Table 1 gives calculated values of band gaps for 19 crystals that contain indium. The calculations used HSE06@PBE and were run in GPAW. All calculations start from structures that had been relaxed with PBE. The mean atomic mass is not a calculated result. It follows directly from the chemical formula.

```
crystal        structure  mean atomic mass (u)  band gap (eV)
Al2Ga3InP6            Pm                  47.0          2.225
LiInS2            Pna2_1                  46.5          3.121
In2Si2O7            C2/m                  36.2          4.440
AlInS3               R-3                  47.6          2.169
ZnIn2GeO6            R-3                  46.4          2.713
AlInO3               R32                  38.0          3.957
InAlN2            Pmn2_1                  42.5          2.022
AlInP2              Ima2                  50.9          2.190
Na2In2GeS6            Cc                  49.1          3.249
Al6GaInB4As12         P1                  53.7          1.197
In4SiGe3O14         R-3m                  42.2          2.747
In2O3               Pbca                  55.5          2.275
Al3InP4            P-43m                  40.0          2.436
Zn2Al2GaInO8        C2/m                  35.5          3.942
Y2AlIn2N5           Imm2                  50.4          2.297
Al5InSb6            P31m                  81.7          1.328
Zn2Al2GaInO8          Cm                  35.5          3.585
In3BiO6               R3                  64.9          2.688
InAuS3              C2/c                  81.6          1.301
```

- Across the table, the band gap is largest for In2Si2O7 and smallest for Al6GaInB4As12. The two values are 4.440 eV and 1.197 eV.
- Crystals with a larger band gap tend to have a lower mean atomic mass.
- One exception concerns In3BiO6 and InAlN2. Of the two, In3BiO6 has the larger band gap, at 2.688 eV compared with 2.022 eV. Its mean atomic mass of 64.9 u is nevertheless higher than the 42.5 u found for InAlN2.
- A similar band gap does not imply a similar mean atomic mass. ZnIn2GeO6 and In3BiO6 have band gaps of 2.713 eV and 2.688 eV but mean atomic masses of 46.4 u and 64.9 u.